Computed net spin moment per atom and density of states near the Fermi level for crystals of space group P-6m2

For 13 crystals of space group P-6m2, the table lists the net spin moment per atom and density of states near the Fermi level as computed with r2SCAN+rVV10. I ran all calculations in VASP. The geometries come from an earlier relaxation with PBEsol, not from the method used for the properties.

| crystal | net moment per atom (μB) | DOS within 0.2 eV of the Fermi level (states/eV per atom) |
|---|---|---|
| Fe2AsI | 1.328 | 1.0 |
| Fe7Co | 2.453 | 1.0 |
| Fe2AsBr | 1.358 | 1.2 |
| CrWN2 | 0.432 | 0.6 |
| Co3Si2 | 0.483 | 0.6 |
| Co3Ge2 | 0.543 | 0.7 |
| Co4GeSn | 0.616 | 1.0 |
| HfCrN2 | 0.542 | 0.3 |
| Fe2AsCl | 1.401 | 1.2 |
| Fe7Ni | 2.351 | 1.0 |
| Co4NiGe | 1.128 | 0.9 |
| GaIn2FeTe6 | 0.348 | 0.4 |
| CoCu6Pt | 0.218 | 0.5 |

The net spin moment per atom ranges from 0.218 μB for CoCu6Pt to 2.453 μB for Fe7Co. As a rule, though not without exceptions, the crystals with a higher density of states near the Fermi level are also those whose net spin moment per atom is larger.

An exception is found for Fe2AsBr and Fe7Co: the density of states near the Fermi level of Fe2AsBr is higher (1.2 states/eV per atom against 1.0 states/eV per atom), yet its net spin moment per atom is smaller (1.358 μB against 2.453 μB). I find another exception in CrWN2 and HfCrN2. With 0.6 states/eV per atom against 0.3 states/eV per atom, CrWN2 has the higher density of states near the Fermi level, but its net spin moment per atom is smaller than that of HfCrN2, at 0.432 μB compared with 0.542 μB.